We calculate the formation energy, density and volume per atom of 19 crystals of space group C2/m with SevenNet-l3i5+D3(BJ), using SevenNet, and collect the results in the table below. You do not need a calculation for the mean atomic mass, since the formula already gives it.

| crystal | mean atomic mass (u) | formation energy (eV/atom) | density (g/cm³) | volume per atom (Å³) |
|---|---|---|---|---|
| SnH4N2F2 | 21 | -1.06 | 3.67 | 9.501 |
| SnSeS | 77 | -0.45 | 5.21 | 24.418 |
| MgZnH4O4 | 16 | -1.48 | 3.26 | 8.035 |
| AlSe | 53 | -0.59 | 3.50 | 25.142 |
| SiSn3O8 | 43 | -1.93 | 6.36 | 11.142 |
| TiGe3O8 | 33 | -2.03 | 5.55 | 9.821 |
| YScN2 | 40 | -1.94 | 5.20 | 12.931 |
| Mg3ZnO4 | 25 | -2.47 | 4.43 | 9.488 |
| Cd3Bi2S2Cl8 | 74 | -0.99 | 4.66 | 26.229 |
| NbNO | 41 | -1.61 | 4.91 | 13.864 |
| Mg3Bi2S2Cl8 | 56 | -1.28 | 3.78 | 24.554 |
| BiSbTe2S | 124 | -0.22 | 6.68 | 30.740 |
| YSc2In3N6 | 51 | -0.94 | 6.68 | 12.579 |
| AgBiCl4 | 76 | -0.87 | 4.63 | 27.388 |
| Sb2Te2O | 103 | -0.48 | 6.46 | 26.451 |
| Na2HfZnO4 | 44 | -2.37 | 6.36 | 11.556 |
| ZnSnO3 | 46 | -1.60 | 6.17 | 12.486 |
| Sb4Te3Se3 | 111 | -0.21 | 6.39 | 28.749 |
| Sn3Se2S4 | 71 | -0.48 | 4.96 | 23.875 |

The volume per atom is largest for BiSbTe2S, at 30.740 Å³, and smallest for MgZnH4O4, at 8.035 Å³. As the volume per atom rises, the mean atomic mass tends to rise too. YScN2 and Na2HfZnO4 go against the tendency. The volume per atom of YScN2 is larger (12.931 Å³, compared with 11.556 Å³), and still its mean atomic mass is lower: 40 u compared with 44 u.